## The formation energy, density and mean nearest-neighbour distance of crystals of three elements

This table brings together 13 crystals of three elements and their formation energy, density and mean nearest-neighbour distance. The numbers come from r2SCAN-L calculations run in VASP. We did not calculate the mean atomic mass. It is simply worked out from the chemical formula.

| crystal | structure | mean atomic mass (u) | formation energy (eV/atom) | density (g/cm³) | mean nearest-neighbour distance (Å) |
|---|---|---|---|---|---|
| NbInPt | half-Heusler | 134.3 | -0.457 | 10.874 | 2.7134 |
| HfV3Co4 | Im-3m | 70.9 | -0.177 | 8.995 | 2.5712 |
| Cd8Cu3Pt | Pm-3m | 107.1 | 0.005 | 8.447 | 2.7295 |
| TiCu4Ag | F-43m | 68.3 | -0.017 | 8.440 | 2.5642 |
| CaAuSb | P6_3mc | 119.6 | -0.843 | 7.895 | 2.8893 |
| VMoN2 | P312 | 43.7 | -0.850 | 7.726 | 2.0984 |
| Cr8BC3 | P422 | 38.6 | -0.004 | 7.131 | 2.1241 |
| B3Sb2P | Cmc2_1 | 51.2 | 0.104 | 5.424 | 2.0614 |
| ScBiS2 | C2/c | 79.5 | -1.401 | 5.346 | 2.6102 |
| ZnBeO2 | I-42d | 26.6 | -2.183 | 4.869 | 1.7418 |
| Ti2AlN | P6_3/mmc | 34.2 | -1.250 | 4.350 | 2.2639 |
| CaHfF6 | Fm-3m | 41.6 | -4.011 | 3.627 | 2.0261 |
| Al4TeS3 | Pm-3m | 41.5 | -0.376 | 3.549 | 2.6871 |

Looking down the density column, the largest value belongs to NbInPt (10.874 g/cm³) and the smallest to Al4TeS3 (3.549 g/cm³). On the whole, crystals with a higher density also have a higher mean atomic mass, though not every pair follows this. HfV3Co4 goes against this: its density is higher than that of CaAuSb (8.995 g/cm³ against 7.895 g/cm³), yet its mean atomic mass is lower (70.9 u against 119.6 u). For CaAuSb, the volume per atom is 25.2 Å³, while for HfV3Co4 it is 13.1 Å³. That difference explains why CaAuSb is less dense than HfV3Co4 despite its heavier atoms, since density is the mean atomic mass divided by the volume per atom. VMoN2 is a further exception. Its density is higher than that of ScBiS2 (7.726 g/cm³ against 5.346 g/cm³), yet its mean atomic mass is lower than that of ScBiS2 (43.7 u against 79.5 u). Why is ScBiS2 less dense than VMoN2 when its atoms are heavier? They take up more room, with a volume per atom of 24.7 Å³ against 9.4 Å³. Density is the mean atomic mass divided by the volume per atom, and the difference in volume outweighs the difference in mass.